Calculations with PBE in VASP were carried out for 10 point defects in crystals that contain boron. The resulting density of states near the Fermi level, outward shift of the neighbours and maximum shift of a host atom are summarized in the table.

```json
[
  {"crystal": "Be2B", "crystal structure": "antifluorite", "defect": "B vacancy, cell of 47 atoms", "DOS within 0.4 eV of the Fermi level (states/eV per atom)": 0.24, "mean outward shift of neighbours (Å)": 0.13, "max. shift of a host atom (Å)": 0.13},
  {"crystal": "Ni2B", "crystal structure": "I4/mcm", "defect": "Ni-on-B antisite, cell of 24 atoms", "DOS within 0.4 eV of the Fermi level (states/eV per atom)": 0.77, "mean outward shift of neighbours (Å)": 0.10, "max. shift of a host atom (Å)": 0.14},
  {"crystal": "Ti6GaBSb", "crystal structure": "P-6", "defect": "Ti vacancy (14-fold site), cell of 26 atoms", "DOS within 0.4 eV of the Fermi level (states/eV per atom)": 0.98, "mean outward shift of neighbours (Å)": 0.09, "max. shift of a host atom (Å)": 0.14},
  {"crystal": "LiBC5", "crystal structure": "Amm2", "defect": "C vacancy (site 1 of 3), cell of 27 atoms", "DOS within 0.4 eV of the Fermi level (states/eV per atom)": 0.10, "mean outward shift of neighbours (Å)": 0.08, "max. shift of a host atom (Å)": 0.17},
  {"crystal": "YB2C2", "crystal structure": "P4/mbm", "defect": "C vacancy, cell of 29 atoms", "DOS within 0.4 eV of the Fermi level (states/eV per atom)": 0.18, "mean outward shift of neighbours (Å)": 0.08, "max. shift of a host atom (Å)": 0.58},
  {"crystal": "AlFe2B2", "crystal structure": "Cmmm", "defect": "Al-on-Fe antisite, cell of 25 atoms", "DOS within 0.4 eV of the Fermi level (states/eV per atom)": 0.40, "mean outward shift of neighbours (Å)": 0.06, "max. shift of a host atom (Å)": 0.11},
  {"crystal": "VB2", "crystal structure": "P6/mmm", "defect": "V vacancy, cell of 23 atoms", "DOS within 0.4 eV of the Fermi level (states/eV per atom)": 0.33, "mean outward shift of neighbours (Å)": -0.03, "max. shift of a host atom (Å)": 0.03},
  {"crystal": "YB6", "crystal structure": "Pm-3m", "defect": "B vacancy, cell of 27 atoms", "DOS within 0.4 eV of the Fermi level (states/eV per atom)": 0.15, "mean outward shift of neighbours (Å)": -0.06, "max. shift of a host atom (Å)": 0.12},
  {"crystal": "ZrWBC", "crystal structure": "R3m", "defect": "W-on-Zr antisite, cell of 28 atoms", "DOS within 0.4 eV of the Fermi level (states/eV per atom)": 0.35, "mean outward shift of neighbours (Å)": -0.07, "max. shift of a host atom (Å)": 0.09},
  {"crystal": "MoB2", "crystal structure": "P6_3/mmc", "defect": "B vacancy (site 3 of 3), cell of 47 atoms", "DOS within 0.4 eV of the Fermi level (states/eV per atom)": 0.30, "mean outward shift of neighbours (Å)": -0.07, "max. shift of a host atom (Å)": 0.07}
]
```

In most cases, the maximum shift of a host atom is larger where the outward shift of the neighbours is larger. The tendency does not hold for the B vacancy in Be2B and the C vacancy in YB2C2. With an outward shift of the neighbours of 0.13 Å, the B vacancy in Be2B exceeds the C vacancy in YB2C2 (0.08 Å), but its maximum shift of a host atom, 0.13 Å, is smaller than that of the C vacancy in YB2C2, 0.58 Å.